For each of 6 lithium interstitials, the table gives the maximum shift of a host atom and density of states near the Fermi level as calculated with PBEsol in Quantum ESPRESSO.

| crystal | crystal structure | defect | max. shift of a host atom (Å) | DOS within 0.4 eV of the Fermi level (states/eV per atom) |
|---|---|---|---|---|
| Ga2CO | P3m1 | Li interstitial, cell of 37 atoms | 1.055 | 0.095 |
| Si3Ge2Sn2C3 | R3m | Li interstitial, cell of 31 atoms | 0.127 | 0.130 |
| ScN | rock salt | Li interstitial, cell of 33 atoms | 0.197 | 0.071 |
| GaP | rock salt | Li interstitial, cell of 33 atoms | 0.243 | 0.415 |
| Sn | diamond | Li interstitial, cell of 33 atoms | 0.080 | 0.140 |
| YSc5N6 | P-3m1 | Li interstitial, cell of 37 atoms | 0.213 | 0.068 |

In this table, the maximum shift of a host atom and the density of states near the Fermi level show no clear relation. Of the crystals in the table, the Li interstitial in GaP has the highest density of states near the Fermi level, at 0.415 states/eV per atom, and the Li interstitial in YSc5N6 has the lowest density of states near the Fermi level, at 0.068 states/eV per atom.